# A table of crystals that contain thallium with their maximum zone-centre phonon frequency without LO shift and shear modulus

The following table collects the maximum zone-centre phonon frequency without LO shift and shear modulus for 6 crystals that contain thallium. Every entry comes from a calculation with SevenNet-l3i5 in SevenNet.

```
crystal      structure  max. phonon at Γ, no LO shift (cm⁻¹)  shear modulus (GPa)
KTlI2            P-3m1                                 100.4                 3.87
KTlBr2           P-3m1                                 110.0                 6.35
KTlCl2           P-3m1                                 146.3                 7.22
TlFeCo2        Heusler                                 178.5                24.47
Cs4TlF5           C2/m                                 202.3                10.34
Cs4NbTlBr12       R-3m                                 227.2                 3.18
```

- The shear modulus and the maximum zone-centre phonon frequency without LO shift do not seem to follow each other here in any clear way.
- The series KTlCl2 7.22 GPa, KTlBr2 6.35 GPa, KTlI2 3.87 GPa changes only one element, moving down a group, and the shear modulus decreases every time.
- If we sort by shear modulus, TlFeCo2 comes out on top with 24.47 GPa and Cs4NbTlBr12 ends up last with 3.18 GPa.
- If we pick out the 3 crystals that contain potassium, their mean shear modulus is 5.81 GPa, compared with 12.66 GPa for the remaining ones.